Survey of basal-plane product of resistivity and mean free path and formation energy across crystals of space group P4/nmm

This section reports calculated basal-plane product of resistivity and mean free path and formation energy for 7 crystals of space group P4/nmm. All values come from PBE calculations carried out in VASP.

| crystal | basal-plane product of resistivity and mean free path (×10⁻¹⁶ Ω m²) | formation energy (eV/atom) |
|---|---|---|
| NiPdGe | 26.5 | −0.4544 |
| ZrCd | 11.6 | −0.1200 |
| HfCd | 14.2 | −0.0828 |
| TaW | 7.0 | −0.0739 |
| TiCd | 13.3 | −0.0612 |
| NiPd | 6.4 | 0.0131 |
| CuIr | 9.5 | 0.0638 |

In terms of basal-plane product of resistivity and mean free path, NiPdGe (26.5 ×10⁻¹⁶ Ω m²) and NiPd (6.4 ×10⁻¹⁶ Ω m²) mark the two ends of the range. On balance, a higher formation energy goes with a smaller basal-plane product of resistivity and mean free path in this set. HfCd and ZrCd illustrate an exception: the formation energy of HfCd (−0.0828 eV/atom) is higher than that of ZrCd (−0.1200 eV/atom), but the basal-plane product of resistivity and mean free path of HfCd (14.2 ×10⁻¹⁶ Ω m²) is larger than that of ZrCd (11.6 ×10⁻¹⁶ Ω m²). In the series TiCd 13.3 ×10⁻¹⁶ Ω m², ZrCd 11.6 ×10⁻¹⁶ Ω m², HfCd 14.2 ×10⁻¹⁶ Ω m², where one element is swapped for the next one down its group, the basal-plane product of resistivity and mean free path shows no steady trend.